### Crystals that contain yttrium: elastic constant C44 and mean nearest-neighbour distance

Here we have 8 crystals that contain yttrium, and for each one the table lists the elastic constant C44 and mean nearest-neighbour distance, which we calculated with PET-MAD-S 1.6 in UPET.

\begin{tabular}{lrrr}
\hline
crystal & structure & C44 (GPa) & mean nearest-neighbour distance (Å) \\
\hline
YMgScOs & F-43m & 25.74 & 2.9804 \\
Y3SiGeF & P-4m2 & 13.77 & 2.6136 \\
YGa2 & P6/mmm & 49.80 & 2.6630 \\
Y2AlN3 & P-3m1 & 110.70 & 2.2936 \\
Y3MgN & Pm-3m & 57.70 & 2.6359 \\
Y3CF5 & P-62m & 1.58 & 2.2895 \\
YSc2As3 & P4/mmm & 51.72 & 2.7602 \\
Y4PTe3 & Pm-3m & 12.60 & 3.0229 \\
\hline
\end{tabular}

Elastic constant C44 and mean nearest-neighbour distance don't seem to be connected in any clear way for these crystals. Among these crystals, Y2AlN3 has the highest elastic constant C44, 110.70 GPa, while Y3CF5 has the lowest, 1.58 GPa.